### Band gap and electron affinity of films with (010) faces

Table 1 gives calculated values of band gap and electron affinity for 9 films with (010) faces. The calculations used PBEsol and were run in SIESTA 5.4.2.

\begin{tabular}{lrrrr}
\hline
crystal & crystal structure & film & band gap (eV) & electron affinity (eV) \\
\hline
Sn3PbO8(010) & Cmmm & 10.3 Å & 0.3 & 6.9 \\
TaSeN(010) & P2\_1/c & 5.7 Å & 0.5 & 5.5 \\
B4PN3(010) & Cm & 6.5 Å & 0.8 & 4.3 \\
Ga3As2P(010) & Imm2 & 11.8 Å & 1.0 & 4.0 \\
Ga2Se3(010) & Cc & 17.5 Å & 1.3 & 4.0 \\
Li3AuS2(010) & Ibam & 11.2 Å & 2.1 & 2.0 \\
SiSe2O6(010) & P2\_1/c & 6.5 Å & 2.3 & 5.1 \\
KIO3(010) & P2\_1/m & 9.6 Å & 2.8 & 3.8 \\
LaTaO4(010) & C2/c & 17.1 Å & 3.7 & 3.0 \\
\hline
\end{tabular}

- In most cases, a larger electron affinity goes with a smaller band gap.
- SiSe2O6(010) runs against this tendency when compared with Ga3As2P(010). Its electron affinity is larger, with 5.1 eV as opposed to 4.0 eV. Its band gap, however, is larger, with 2.3 eV as opposed to 1.0 eV.
- The tendency also fails for KIO3(010) and Li3AuS2(010). Of the two, KIO3(010) has the larger electron affinity, at 3.8 eV, while Li3AuS2(010) has 2.0 eV. The band gap of KIO3(010), at 2.8 eV, is larger than that of Li3AuS2(010), at 2.1 eV.
- Across the table, the electron affinity is largest for Sn3PbO8(010) and smallest for Li3AuS2(010). The two values are 6.9 eV and 2.0 eV.